Computed change in volume per atom, distance to the site's neighbours and substitution energy for point defects in crystals that contain germanium

We calculated the change in volume per atom, distance to the site's neighbours and substitution energy of 12 point defects in crystals that contain germanium with PET-OMAD-S, using UPET, and collected the results in the table below.

| crystal | crystal structure | defect | change in volume (%) | mean distance to neighbours (Å) | substitution energy (eV) |
|---|---|---|---|---|---|
| Ge3SnC4 | Pm | Al-doped, cell of 32 atoms | 0.2 | 2.0099 | -0.556 |
| Ge3Sn3N8 | Pm | In-doped, cell of 28 atoms | 0.6 | 2.0751 | 1.068 |
| SnGeSiC | R3m | In-doped, cell of 28 atoms | 2.1 | 2.1872 | 1.703 |
| CdGeP2 | I-42d | Au-doped, cell of 32 atoms | -1.2 | 2.4058 | 0.366 |
| Ti4Co7Ge6 | Im-3m | Al-doped, cell of 34 atoms | 0.1 | 2.4129 | 0.338 |
| SiGeSn | P3m1 | Al-doped, cell of 24 atoms | -1.8 | 2.4461 | -0.088 |
| Si2Ge3C | P3m1 | Bi-doped, cell of 24 atoms | 3.6 | 2.6071 | 1.702 |
| Pd4SiGe | P-6 | As-doped, cell of 36 atoms | 0.2 | 2.6076 | 0.586 |
| Hf3Rh3Si2Ge | P-6 | Ga-doped, cell of 27 atoms | 0.5 | 2.6190 | 0.721 |
| SiGe6Sn | P3m1 | Sb-doped, cell of 32 atoms | 0.4 | 2.6406 | 0.291 |
| Pt4Si3Ge | Pm | Al-doped, cell of 32 atoms | 0.1 | 2.6504 | -0.669 |
| GeSb2Te4 | R-3m | Cd-doped, cell of 28 atoms | -0.6 | 3.0013 | -0.329 |

Of all entries, Bi-doped Si2Ge3C has the largest change in volume per atom (3.6 %) and Al-doped SiGeSn the smallest change in volume per atom (-1.8 %). On the whole, the substitution energy and the change in volume per atom rise together, though not in every case. Compare Au-doped CdGeP2 and Al-doped Ge3SnC4. The substitution energy is 0.366 eV for Au-doped CdGeP2 and -0.556 eV for Al-doped Ge3SnC4, so Au-doped CdGeP2 has the higher substitution energy. Still, its change in volume per atom of -1.2 % is smaller than the 0.2 % of Al-doped Ge3SnC4. The mean change in volume per atom is 2.0 % among the 3 crystals that contain carbon and -0.2 % among the others. These energies are for neutral defects, taking the pure elements as the source and sink of atoms.